### Survey of distance to the site's neighbours and change in volume per atom across point defects in crystals that contain potassium

For 9 point defects in crystals that contain potassium, the distance to the site's neighbours and change in volume per atom were calculated with PET-OMat-S using UPET 0.3.1, and the results are collected in the table below.

| crystal | crystal structure | defect | mean distance to neighbours (Å) | change in volume (%) |
|---|---|---|---|---|
| K2Sn2O3 | R-3m | Ga-doped, cell of 28 atoms | 1.9088 | -0.737 |
| KAlF4 | I-4m2 | Cs-doped, cell of 48 atoms | 3.0406 | 3.606 |
| KNaSe | Pnma | 12.5% Cd | 2.9773 | 0.764 |
| KLuS2 | C2/m | 25% Hf, −1.5% biaxial strain in the (10-10) plane | 2.6099 | -1.931 |
| KS | P-62m | 8.33% Br | 3.1973 | 3.326 |
| KNiF3 | cubic perovskite | Al-doped, cell of 30 atoms | 1.8479 | -1.318 |
| KCl | Immm | Se-doped, −1% biaxial strain in the (110) plane, cell of 32 atoms | 3.1872 | 0.818 |
| KNaTiF6 | F-43m | Rb-doped, cell of 36 atoms | 3.0225 | 0.903 |
| KBr | R-3m | 6.25% Ba, −2.4% biaxial strain in the (111) plane | 3.2484 | 1.998 |

In terms of distance to the site's neighbours, KBr with 6.25% Ba (3.2484 Å) and Al-doped KNiF3 (1.8479 Å) mark the two ends of the range. There is a general tendency for the distance to the site's neighbours to be larger where the change in volume per atom is larger, although the pattern is not strict. Cs-doped KAlF4 and KBr with 6.25% Ba illustrate an exception: the change in volume per atom of Cs-doped KAlF4 (3.606 %) is larger than that of KBr with 6.25% Ba (1.998 %), but the distance to the site's neighbours of Cs-doped KAlF4 (3.0406 Å) is smaller than that of KBr with 6.25% Ba (3.2484 Å).